Here we look at 8 crystals of space group P4/mmm. Their volume per atom and effective hole mass, as listed below, are results of calculations with revTPSS, performed in VASP.

\begin{tabular}{lrr}
\hline
crystal & volume per atom (Å³) & hole mass (mₑ) \\
\hline
ZrTiPb2O6 & 13.4 & 0.4 \\
YBi2ClO4 & 16.6 & 1.0 \\
Ca2ZrTiO6 & 12.9 & 1.4 \\
TiGe2SnO6 & 12.3 & 1.3 \\
Sr2ZrTiO6 & 13.3 & 1.3 \\
HfSnPb2O6 & 13.8 & 1.6 \\
SrTi2PbO6 & 12.2 & 0.5 \\
Mg2TiSnO6 & 12.1 & 1.3 \\
\hline
\end{tabular}

The volume per atom ranges from 12.1 Å³ for Mg2TiSnO6 to 16.6 Å³ for YBi2ClO4. The volume per atom does not follow the effective hole mass in any clear way here.